## Crystals that contain lead compared by band gaps

The table lists the band gaps of 10 crystals that contain lead, calculated with HSE06 in VASP. All calculations use structures relaxed earlier with PBEsol. Mean atomic mass comes from the formula, not from the calculations.

\begin{tabular}{lrrr}
\hline
crystal & structure & band gap (eV) & mean atomic mass (u) \\
\hline
CaPb2Bi2 & P-3m1 & 0.000 & 174 \\
Sn3PbTe4 & Pm-3m & 0.175 & 134 \\
Pb2SeS & P4/nmm & 0.694 & 131 \\
Pb4SeS3 & I4/mmm & 0.647 & 125 \\
ZnPbSe2 & P3m1 & 0.000 & 108 \\
Mg2ZnPbTe4 & Cm & 1.683 & 104 \\
SrPbS2 & P4/mmm & 1.256 & 90 \\
BaTi2PbO6 & I4mm & 3.145 & 54 \\
SrPb2P2O8 & R-3m & 5.424 & 53 \\
Zr2HfSi2PbO12 & C2 & 4.095 & 45 \\
\hline
\end{tabular}

Averaged over the 3 crystals that contain oxygen, the band gap is 4.221 eV. The remaining crystals average 0.636 eV. Band gap and mean atomic mass mostly move in opposite directions here. Compare Pb2SeS and ZnPbSe2: the band gap is 0.694 eV against 0.000 eV, the mean atomic mass 131 u against 108 u, so Pb2SeS combines a larger band gap with a mean atomic mass that is higher.